### Minimum direct gaps of crystals of space group Cc

The minimum direct gaps shown for the following 7 crystals of space group Cc were obtained by calculation, with PBE0 as the method and VASP 6.6.1 as the code. Structural relaxation was done beforehand, with PBE. The mean atomic mass is not a result of the calculations. It follows directly from the formula.

| crystal | mean atomic mass (u) | minimum direct gap (eV) |
|---|---|---|
| BiSbTe3 | 142.7 | 1.570 |
| GaSbTe3 | 114.9 | 1.755 |
| AlGaInN3 | 42.3 | 3.425 |
| YMg2NbO6 | 32.6 | 5.818 |
| SiGeN2O | 28.9 | 5.903 |
| YMg2VO6 | 28.4 | 4.370 |
| YMg2PO6 | 26.4 | 6.074 |

The minimum direct gap ranges from 1.570 eV for BiSbTe3 to 6.074 eV for YMg2PO6. In most cases, a crystal whose minimum direct gap is larger has a lower mean atomic mass.

For YMg2NbO6 and YMg2VO6, the relation is reversed. The minimum direct gap of YMg2NbO6 is larger (5.818 eV against 4.370 eV), but its mean atomic mass is higher (32.6 u against 28.4 u). On average, the minimum direct gap is 5.541 eV for the 4 crystals that contain oxygen, and 2.250 eV for the rest.